We collect here the shear modulus and mean nearest-neighbour distance of 6 crystals that contain aluminium. Each value was computed with rVV10 using Quantum ESPRESSO.

```
crystal	structure	shear modulus (GPa)	mean nearest-neighbour distance (Å)
AlN	P-6m2	48.26	1.8236
AlRh	CsCl type	87.88	2.6176
Al5BN6	P-62m	46.06	1.7014
AlB5N6	P-62m	68.99	1.4953
BaAlSiH	P3m1	37.92	2.1570
Al4TeSeS2	P3m1	17.85	2.4720
```

At 87.88 GPa, the shear modulus of AlRh is the highest in the set. At 17.85 GPa, that of Al4TeSeS2 is the lowest. Knowing the mean nearest-neighbour distance of a crystal in this table says little about its shear modulus.